We look at 15 films with (111) faces in this table. The maximum atomic spin moment and work function were calculated with PBE, using VASP. The structures used here come from an earlier relaxation with PBEsol.

```
crystal         crystal structure                    film  max. spin moment of an atom (μB)  work function (eV)
MnPt6Mo(111)                    –  9 Å, Mo at the surface                              3.86                 5.4
TaMnPt6(111)                    –  9 Å, Ta at the surface                              3.80                 5.4
NbMnPt6(111)                    –  9 Å, Nb at the surface                              3.80                 5.4
MnNi3(111)             Cu3Au type                   6.1 Å                              3.53                 4.8
Mn2Ni3Pd3(111)                  –  8 Å, Pd at the surface                              3.50                 5.1
Mn2Co3Ni3(111)                  –  8 Å, Co at the surface                              3.29                 5.0
FeNi3(111)             Cu3Au type                   6.0 Å                              2.95                 5.0
Fe2Ni3Pt3(111)                  –  8 Å, Pt at the surface                              2.91                 5.3
Fe2Co3Ni3(111)                  –  8 Å, Co at the surface                              2.76                 5.1
Fe(111)                       bcc                  12.1 Å                              2.76                 4.0
GaFe3(111)             Cu3Au type                   8.3 Å                              2.41                 4.8
Fe3Pt3Ge2(111)                  –  8 Å, Pt at the surface                              2.29                 4.9
Fe3Os3Ge2(111)                  –  8 Å, Os at the surface                              2.18                 4.7
Fe3Ni3Ge2(111)                  –  8 Å, Ni at the surface                              2.16                 4.7
FeRu(111)                       –  8 Å, Ru at the surface                              1.29                 5.0
```

Crystals with a larger maximum atomic spin moment tend to have a larger work function as well. The tendency does not always hold. For MnNi3(111) the maximum atomic spin moment is 3.53 μB, for Fe2Co3Ni3(111) it is 2.76 μB. The work function of MnNi3(111) is 4.8 eV, which is smaller than the 5.1 eV of Fe2Co3Ni3(111). Also look at Fe(111) and FeRu(111). With 2.76 μB, Fe(111) has a larger maximum atomic spin moment than FeRu(111), which has 1.29 μB. The work function does not follow. It is 4.0 eV for Fe(111) and 5.0 eV for FeRu(111). So the work function of Fe(111) is smaller. The mean maximum atomic spin moment is 2.41 μB for the 9 crystals that contain iron. It is 3.63 μB for all the others.